Computed values for crystals of space group Fm-3m: degree of spin polarisation near the Fermi level, maximum atomic spin moment and density of states near the Fermi level

The table covers 7 crystals of space group Fm-3m. Its columns give the degree of spin polarisation near the Fermi level, maximum atomic spin moment and density of states near the Fermi level, as calculated with OFR2 in VASP. The calculations used structures relaxed beforehand with r2SCAN. The mean atomic mass depends only on the formula. The calculations do not affect it.

```
crystal,degree of spin polarisation (%),max. spin moment of an atom (μB),DOS within 0.2 eV of the Fermi level (states/eV per atom),mean atomic mass (u)
MnFe7,67.2,3.295,1.0,55.7
Fe7Ru,40.5,2.849,1.4,61.5
Fe7Co,75.0,2.658,1.1,56.2
Fe7Ni,74.0,2.657,1.1,56.2
Fe7Cu,65.7,2.612,0.9,56.8
Co7W,71.2,2.021,0.9,74.5
Ni7W,36.2,0.761,1.0,74.3
```

Of the crystals in the table, MnFe7 has the largest maximum atomic spin moment, at 3.295 μB. Ni7W has the smallest, at 0.761 μB. Crystals with a larger maximum atomic spin moment mostly have a lower mean atomic mass. Compare Fe7Ru and Fe7Ni. The maximum atomic spin moment is 2.849 μB for Fe7Ru and 2.657 μB for Fe7Ni. The mean atomic mass is 61.5 u for Fe7Ru and 56.2 u for Fe7Ni. So Fe7Ru has the larger maximum atomic spin moment but the higher mean atomic mass.